The table gives calculated values for 8 single layers. It shows the band gap, electron affinity and ionisation energy. We used WC in Quantum ESPRESSO for all of them. Before these calculations, the structures had been relaxed with a different method, PBEsol.

| crystal | band gap (eV) | electron affinity (eV) | ionisation energy (eV) |
|---|---|---|---|
| CdGeI6 | 0.37 | 5.651 | 6.017 |
| SnPbSeS | 1.03 | 3.162 | 4.190 |
| In2Te5 | 1.05 | 3.887 | 4.936 |
| Pt3Te2Se4 | 1.10 | 4.221 | 5.317 |
| GeS | 1.23 | 3.387 | 4.615 |
| CdGeBr6 | 1.54 | 5.353 | 6.892 |
| BiSbI6 | 2.29 | 3.897 | 6.182 |
| CdGeCl6 | 2.65 | 5.004 | 7.655 |

Of all the crystals, CdGeI6 has the largest electron affinity (5.651 eV). SnPbSeS has the smallest electron affinity (3.162 eV). There is a trend in the table. Crystals with a higher ionisation energy tend to have a larger electron affinity. CdGeCl6 and CdGeI6 go against this trend. The ionisation energy of CdGeCl6 is higher (7.655 eV against 6.017 eV). But its electron affinity is smaller (5.004 eV against 5.651 eV). Of the crystals in the table, 3 contain cadmium. On average, their electron affinity is 5.336 eV. For the remaining ones it is 3.711 eV.